# Effective electron mass and effective hole mass computed for a set of crystals of space group P-6m2 that contain sulfur

This table gives computed effective electron mass and effective hole mass for 6 crystals of space group P-6m2 that contain sulfur. The calculations used r2SCAN+rVV10 as implemented in VASP. We used structures relaxed previously with PBE+D3(BJ). The mean atomic mass follows from the composition. It is not an output of the calculations.

| crystal | electron mass (mₑ) | hole mass (mₑ) | mean atomic mass (u) |
|---|---|---|---|
| MoSeS | 0.62 | 0.74 | 68.99 |
| WMo3S8 | 0.58 | 0.67 | 60.68 |
| Al2SeS | 0.50 | 0.53 | 41.25 |
| GaS | 0.49 | 0.42 | 50.89 |
| In2SeS | 0.14 | 0.25 | 85.17 |
| GaTlS2 | 0.13 | 0.21 | 84.56 |

Among these crystals, the effective hole mass is largest for MoSeS (0.74 mₑ). It is smallest for GaTlS2 (0.21 mₑ). Ranked by effective electron mass or by effective hole mass, the crystals appear in the same sequence.